# Calculated minimum direct gap and ionisation energy of films with (11-20) faces that contain oxygen

The table lists the calculated minimum direct gap and ionisation energy of 11 films with (11-20) faces that contain oxygen, obtained with r2SCAN+rVV10 in VASP. Prior to these calculations, the structures were relaxed with PBEsol.

| crystal | crystal structure | film | minimum direct gap (eV) | ionisation energy (eV) |
|---|---|---|---|---|
| MgO(11-20) | wurtzite | 9.9 Å | 3.7 | 5.9 |
| GaBiO3(11-20) | R3c | 5.5 Å | 2.9 | 5.4 |
| MgZnO2(11-20) | – | 8 Å, Mg at the surface | 1.4 | 4.9 |
| Mg3Zn5Sn2O10(11-20) | – | 8 Å, Sn at the surface | 2.3 | 5.6 |
| SrCaO2(11-20) | P-6m2 | 8.5 Å | 1.3 | 2.5 |
| YCuO2(11-20) | R-3m | 7.0 Å | 2.6 | 4.1 |
| K3Ca3Se2C3O7F3(11-20) | – | 8 Å, Se at the surface | 3.3 | 5.3 |
| Li2Ga2S3O(11-20) | – | 8 Å, O at the surface | 2.7 | 6.0 |
| K3Ca3C3S2O7F3(11-20) | – | 8 Å, S at the surface | 3.9 | 5.8 |
| KCaCO3F(11-20) | – | 8 Å, O at the surface | 4.6 | 6.1 |
| Al2CO(11-20) | P-6m2 | 3.5 Å | 2.8 | 5.7 |

In the table, the highest ionisation energy belongs to KCaCO3F(11-20) (6.1 eV) and the lowest ionisation energy to SrCaO2(11-20) (2.5 eV). As a tendency, a larger minimum direct gap is found together with a higher ionisation energy. One exception is Li2Ga2S3O(11-20), whose ionisation energy (6.0 eV) is higher than that of K3Ca3Se2C3O7F3(11-20) (5.3 eV) while its minimum direct gap (2.7 eV) is smaller than that of K3Ca3Se2C3O7F3(11-20) (3.3 eV).